The table lists formation energy and degree of spin polarisation near the Fermi level for 7 crystals of space group P4/mmm. All values were calculated with LDA in SIESTA 5.4.2.

```
crystal,formation energy (eV/atom),degree of spin polarisation (%)
Ca2NbFeO6,-2.955,59.29
Mn6InSnC2,-0.036,39.73
VMnZn6,-0.054,3.68
In2CoNi,-0.006,5.37
TiCrCN,-0.988,45.86
NbFePb2O6,-2.097,55.76
MnZnS2,-0.565,28.72
```

For In2CoNi the formation energy is -0.006 eV/atom, the highest value here. For Ca2NbFeO6 it is -2.955 eV/atom, the lowest value. Where the degree of spin polarisation near the Fermi level is higher, the formation energy is mostly lower.

The tendency does not hold for Mn6InSnC2 and VMnZn6. Here Mn6InSnC2 has the higher degree of spin polarisation near the Fermi level, 39.73 % against 3.68 %, but a higher formation energy, -0.036 eV/atom against -0.054 eV/atom. Mean formation energy: -0.218 eV/atom for the 3 crystals that contain manganese, -1.512 eV/atom for the rest.